Density and volume per atom computed for crystals that contain cadmium

For 18 crystals that contain cadmium, density and volume per atom were calculated with Stillinger-Weber using LAMMPS 22 Jul 2025 and are tabulated below.

```
crystal        structure  density (g/cm³)  volume per atom (Å³)
Zn2CdS3             Imm2              4.4                  21.3
Zn5Cd3S8              Cm              4.4                  21.6
Zn3Cd2S5             R3m              4.5                  21.7
Zn2Cd2SeS3          Fmm2              4.8                  23.0
Zn4CdSe4S           Imm2              5.2                  23.1
Zn3CdTeS3           Pmm2              4.8                  23.2
Zn3Cd2TeS4          Imm2              4.8                  23.4
ZnCd2SeS2           Imm2              5.0                  24.1
ZnCd3SeS3           Amm2              4.9                  24.3
Zn2CdHg3Se3S3       P31m              6.6                  24.8
CdHgS2              Ima2              6.3                  25.0
CdHgS2             F-43m              6.3                  25.0
CdHg3S4               Cm              7.0                  25.1
ZnCd5Se6              C2              5.9                  25.8
Zn4CdTe5           I-4m2              5.7                  29.4
Cd3Te2S             P31m              5.6                  30.7
Zn2CdHg7Te10          P1              7.4                  32.6
HgCdTe2            I-42d              7.0                  33.8
```

The volume per atom is largest for HgCdTe2 (33.8 Å³) and smallest for Zn2CdS3 (21.3 Å³). Density and volume per atom tend to rise together.

Compared with Cd3Te2S, Zn2CdHg3Se3S3 has the higher density (6.6 g/cm³ against 5.6 g/cm³), yet its volume per atom of 24.8 Å³ is smaller than the 30.7 Å³ of Cd3Te2S. The tendency fails for CdHgS2 (Ima2) and Zn4CdTe5 too: although the density of CdHgS2 (Ima2) (6.3 g/cm³) is higher than that of Zn4CdTe5 (5.7 g/cm³), its volume per atom (25.0 Å³) is smaller than that of Zn4CdTe5 (29.4 Å³). For each crystal, density equals mean atomic mass over volume per atom. Mass in u over volume in Å³, times 1.6605, gives the density in g/cm³. The mean volume per atom is 24.0 Å³ among the 14 crystals that contain sulfur and 30.4 Å³ among the others.